Densities of crystals of the Cu3Au type that contain oxygen

The rows hold 9 crystals of the Cu3Au type that contain oxygen. Their densities are calculated values, obtained with PBE in the unnamed plane-wave code. Mean atomic mass comes from the formula alone, not from the calculations.

| crystal | density (g/cm³) | mean atomic mass (u) |
|---|---|---|
| CuO3 | 4.86 | 28 |
| MgO3 | 3.10 | 18 |
| Mn3O | 6.90 | 45 |
| Cd3O | 7.97 | 88 |
| Hf3O | 12.21 | 138 |
| Si3O | 3.18 | 25 |
| Ga3O | 5.82 | 56 |
| W3O | 16.04 | 142 |
| ZnO3 | 4.82 | 28 |

The highest density belongs to W3O (16.04 g/cm³), and the lowest density to MgO3 (3.10 g/cm³). Sort the rows by density, and the mean atomic mass mostly rises along with it. Mn3O and Ga3O go against this. Mn3O has the higher density (6.90 g/cm³ against 5.82 g/cm³) but the lower mean atomic mass (45 u against 56 u). The density of Ga3O is below that of Mn3O, though Ga3O has the heavier atoms. Each atom of Ga3O takes 16.06 Å³, against 10.88 Å³. Since density is mean atomic mass divided by volume per atom, that is the whole reason.